**Mean nearest-neighbour distance, in-plane Young's modulus and minimum direct gap in a set of sheets that contain tin**

Calculations with PBEsol in GPAW provide the mean nearest-neighbour distance, in-plane Young's modulus and minimum direct gap of 12 sheets that contain tin, which are given in the table below.

\begin{tabular}{lrrr}
\hline
crystal & mean nearest-neighbour distance (Å) & in-plane Young's modulus (N/m) & minimum direct gap (eV) \\
\hline
ScSnSbTe4 & 2.921 & 74.23 & 0.548 \\
SnPbAs2 & 2.648 & 52.52 & 0.732 \\
SnBiSbSe4 & 2.870 & 83.50 & 0.758 \\
ScSnSbSe4 & 2.774 & 86.68 & 0.822 \\
SnPbSeS & 2.654 & 52.02 & 0.840 \\
ScSnSbS4 & 2.658 & 94.11 & 0.995 \\
GeSnS4 & 2.447 & 78.88 & 1.125 \\
SnS & 2.556 & 33.78 & 1.288 \\
SnPbSe2 & 2.720 & 52.95 & 1.472 \\
GeSnS2 & 2.464 & 32.80 & 1.522 \\
SnI2 & 3.163 & 15.09 & 2.353 \\
SnIBr & 3.039 & 15.33 & 2.576 \\
\hline
\end{tabular}

A tendency can be seen in the table: a larger minimum direct gap mostly comes with a lower in-plane Young's modulus. ScSnSbS4 and ScSnSbTe4 form an exception: with minimum direct gap values of 0.995 eV and 0.548 eV, the in-plane Young's modulus of ScSnSbS4 (94.11 N/m) is higher than that of ScSnSbTe4 (74.23 N/m). Likewise, GeSnS4 has a larger minimum direct gap than SnPbAs2, 1.125 eV as opposed to 0.732 eV, but its in-plane Young's modulus of 78.88 N/m is higher than that of SnPbAs2, which is 52.52 N/m.